Here are calculated values for 10 point defects in crystals that contain silicon, covering change in volume per atom and distance to the site's neighbours, obtained with r2SCAN using VASP 6.6.1.

```
crystal	crystal structure	defect	change in volume (%)	mean distance to neighbours (Å)
Si3Ge5Sn2	Imm2	Bi-doped, cell of 30 atoms	3.70	2.74
Si3Ge5	Cm	16.7% Sb	4.28	2.62
NbSiC2	P3m1	V-doped, cell of 36 atoms	-1.35	1.95
Si2Ge3	Cm	25% B	-8.02	2.12
Si4GeC3	P-43m	16.7% N	-1.20	1.98
SiC	R3m	3.57% Sb	1.64	2.06
WSi4C5	R3m	6.67% P	2.64	2.29
SiGe5Sn4	Imm2	25% Sb	1.58	2.65
SrSi2	P4_132	Pb-doped, cell of 24 atoms	3.67	2.70
Ni4Si3Ge	Pmm2	8.33% As	1.31	2.53
```

Si3Ge5 with 16.7% Sb has the largest change in volume per atom in the table at 4.28 %, while Si2Ge3 with 25% B has the smallest at -8.02 %. There is a general tendency for the distance to the site's neighbours to be larger where the change in volume per atom is larger, with some exceptions. This does not hold for Si3Ge5 with 16.7% Sb and Pb-doped SrSi2: the change in volume per atom of Si3Ge5 with 16.7% Sb is larger (4.28 % compared with 3.67 %), but its distance to the site's neighbours is smaller, 2.62 Å against 2.70 Å.